Below are net spin moments per atom for 12 crystals that contain vanadium. The values were computed with LDA, using SIESTA 5.4.2. Geometry relaxation was done separately, with PBE+D3(BJ). The column of mean atomic mass follows directly from each formula.

\begin{tabular}{lrr}
\hline
crystal & net moment per atom (μB) & mean atomic mass (u) \\
\hline
VSnSe4 (P3m1) & 0.184 & 80.92 \\
ZrHfVSe6 (P3m1) & 0.199 & 88.28 \\
TaVS4 (P-6m2) & 0.123 & 60.02 \\
VSnTe4 (P3m1) & 0.246 & 113.34 \\
VSn4S10 (C2/m) & 0.067 & 56.43 \\
V2TeS3 (Imm2) & 0.000 & 54.28 \\
VW3SeS7 (P3m1) & 0.029 & 75.49 \\
V2Re2TeS7 (P3m1) & 0.001 & 68.86 \\
NbVSn2Te8 (P2/m) & 0.138 & 116.84 \\
NbVMo2S8 (P-6m2) & 0.025 & 49.35 \\
VCuPCl (Pmm2) & 0.000 & 45.23 \\
VBiS4 (P2/m) & 0.000 & 64.69 \\
\hline
\end{tabular}

Crystals with a larger net spin moment per atom mostly have a higher mean atomic mass as well. The tendency does not hold for VSn4S10 and V2Re2TeS7. Although the net spin moment per atom of VSn4S10 (0.067 μB) is larger than that of V2Re2TeS7 (0.001 μB), its mean atomic mass (56.43 u) is lower than that of V2Re2TeS7 (68.86 u).

Compared with VBiS4, NbVMo2S8 too has the larger net spin moment per atom (0.025 μB against 0.000 μB) but a mean atomic mass that is lower (49.35 u against 64.69 u). Crystals that contain sulfur (7 of them) average 0.035 μB in net spin moment per atom. The remaining crystals average 0.153 μB.